Below are calculated minimum direct gaps for 10 crystals that contain carbon. The calculations used PBE and ran in GPAW 26.7.0. These calculations start from structures that were already relaxed with LDA. No calculation went into the mean atomic mass. The formula determines it.

| crystal | structure | mean atomic mass (u) | minimum direct gap (eV) |
|---|---|---|---|
| Fe3RuC4 | R3 | 39.6 | 0.50 |
| HfC | P3m1 | 95.3 | 0.71 |
| SnC | P3m1 | 65.4 | 0.99 |
| HfSi7C8 | P3m1 | 29.4 | 1.42 |
| GeC | R-3m | 42.3 | 1.88 |
| Si7SnC8 | P3m1 | 25.7 | 2.29 |
| Si5SnC6 | P3m1 | 27.6 | 2.45 |
| SiC | P3m1 | 20.0 | 3.11 |
| Si2CO6 | C2 | 18.2 | 6.70 |
| CO2 | P4_12_12 | 14.7 | 6.94 |

Sort the crystals by mean atomic mass, and the minimum direct gap mostly falls as you go. Not every crystal fits. SnC has a higher mean atomic mass than Fe3RuC4, 65.4 u against 39.6 u. Yet its minimum direct gap is larger, 0.99 eV against 0.50 eV.